**Minimum direct gaps of crystals of three elements**

This table gives calculated values of minimum direct gaps for 17 crystals of three elements. The calculations were done with PBE in Quantum ESPRESSO. Note for beginners: the structures were not relaxed with the same method. That step was done beforehand with PBEsol. Only the mean atomic mass column was not calculated in this way: it is taken from the formula.

```
crystal  structure  minimum direct gap (eV)  mean atomic mass (u)
CdSnSe2        R3m                     1.24                 97.27
Ag2BrCl       Amm2                     1.51                 82.77
TlSbO3         R-3                     2.50                 74.83
TaO2F     P4_2/mmc                     2.60                 57.99
TaNbO5        I4mm                     1.38                 50.55
YGaN2         R-3m                     1.95                 46.66
Al2AsP         R3m                     2.20                 39.96
ZrMnO3         R-3                     2.04                 38.83
Ca3PCl3      Pm-3m                     1.75                 36.79
Y2Ti2O7      Fd-3m                     2.89                 35.05
YAlO3       I4/mcm                     3.73                 32.78
SrCa2F6     I4/mmm                     7.35                 31.31
ZrSiO4      I4_1/a                     4.38                 30.55
ZrSiO4       F-43m                     4.91                 30.55
MgZnO2         R3m                     1.53                 30.42
AlAsO4         I-4                     4.51                 27.65
SiGeO4      I4_1md                     3.09                 27.45
```

As a rule, crystals with a larger minimum direct gap have a lower mean atomic mass, though there are exceptions. Compare TaO2F with MgZnO2. Although TaO2F has the larger minimum direct gap of the two (2.60 eV and 1.53 eV), its mean atomic mass of 57.99 u is higher than the 30.42 u of MgZnO2. Splitting the table in two is useful here: the 3 crystals that contain silicon average 4.13 eV in minimum direct gap, and the others average 2.66 eV.